For 14 crystals of three elements we calculated the Young's modulus and longitudinal speed of sound with PET-OMAD-S, using UPET 0.3.1, and the results are collected in the following table.

<table>
<tr><th>crystal</th><th>structure</th><th>Young's modulus (GPa)</th><th>longitudinal speed of sound (km/s)</th></tr>
<tr><td>LiLa2Rh2</td><td>P4/mbm</td><td>50.55</td><td>3.559</td></tr>
<tr><td>Lu3InP</td><td>Pm-3m</td><td>94.77</td><td>3.735</td></tr>
<tr><td>Ti2Zn5Rh</td><td>I4/mmm</td><td>106.01</td><td>4.824</td></tr>
<tr><td>Pd2SiGe</td><td>Pmc2_1</td><td>141.58</td><td>5.029</td></tr>
<tr><td>Nb6AlPt</td><td>Pm-3</td><td>168.82</td><td>5.090</td></tr>
<tr><td>MgZn2S3</td><td>P3m1</td><td>68.92</td><td>5.464</td></tr>
<tr><td>ScZrRu2</td><td>P4/mmm</td><td>186.68</td><td>5.468</td></tr>
<tr><td>MgGa2P2</td><td>P6_3/mmc</td><td>102.28</td><td>5.611</td></tr>
<tr><td>TiAlCu</td><td>I4mm</td><td>151.40</td><td>6.028</td></tr>
<tr><td>Ta3Nb4N7</td><td>C2/m</td><td>302.54</td><td>6.278</td></tr>
<tr><td>TiNbN2</td><td>R3m</td><td>130.59</td><td>7.024</td></tr>
<tr><td>Ti2NbN2</td><td>R3m</td><td>238.67</td><td>7.304</td></tr>
<tr><td>HfAlB4</td><td>Pmmm</td><td>351.31</td><td>7.370</td></tr>
<tr><td>Si2CN4</td><td>P2_1/m</td><td>323.14</td><td>11.437</td></tr>
</table>

Of the crystals in the table, Si2CN4 has the highest longitudinal speed of sound, at 11.437 km/s, and LiLa2Rh2 has the lowest longitudinal speed of sound, at 3.559 km/s. The Young's modulus and the longitudinal speed of sound mostly rise together here. Not every pair fits. ScZrRu2 has a Young's modulus of 186.68 GPa and TiNbN2 one of 130.59 GPa, so the Young's modulus of ScZrRu2 is higher, but the longitudinal speed of sound of ScZrRu2 is lower: 5.468 km/s, compared with 7.024 km/s for TiNbN2. Among the crystals that contain nitrogen, 4 in all, the mean longitudinal speed of sound is 8.011 km/s, while the remaining crystals average 5.218 km/s.